Computed substitution energy and distance to the site's neighbours of selected point defects in crystals that contain arsenic

For 11 point defects in crystals that contain arsenic, the substitution energy and distance to the site's neighbours were calculated with PBEsol using the unnamed plane-wave code. The results are given in the table.

| crystal | crystal structure | defect | substitution energy (eV) | mean distance to neighbours (Å) |
|---|---|---|---|---|
| Li3AsO4 | Pmn2_1 | Cl-doped, cell of 32 atoms | 3.328 | 2.3198 |
| NaZnAs | P4/nmm | Pb-doped, cell of 24 atoms | 1.912 | 2.8329 |
| AlAs | NiAs type | Ge-doped, cell of 72 atoms | 1.003 | 2.6448 |
| As | R-3m | Te-doped, cell of 32 atoms | 0.592 | 2.7985 |
| V3As2Se3 | P-62m | Si-doped, cell of 24 atoms | 0.536 | 2.6798 |
| CdAs2 | I4_122 | Cl-doped, cell of 24 atoms | 0.410 | 3.0001 |
| ZnSnAs2 | I-42d | Cd-doped, cell of 32 atoms | 0.333 | 2.5948 |
| KHgAs | P6_3/mmc | Ga-doped, cell of 24 atoms | 0.291 | 2.4846 |
| TaAs | I4_1md | Nb-doped, cell of 36 atoms | -0.301 | 2.6008 |
| Ca4In4SbAs3 | R3m | P-doped, cell of 48 atoms | -0.309 | 2.9321 |
| Ga6In2Sb3As5 | P3m1 | Se-doped, cell of 48 atoms | -0.806 | 2.6495 |

In this set of crystals, the distance to the site's neighbours does not follow the substitution energy in any clear way. Cl-doped Li3AsO4 has the highest substitution energy of all entries, 3.328 eV, while Se-doped Ga6In2Sb3As5 has the lowest substitution energy, -0.806 eV.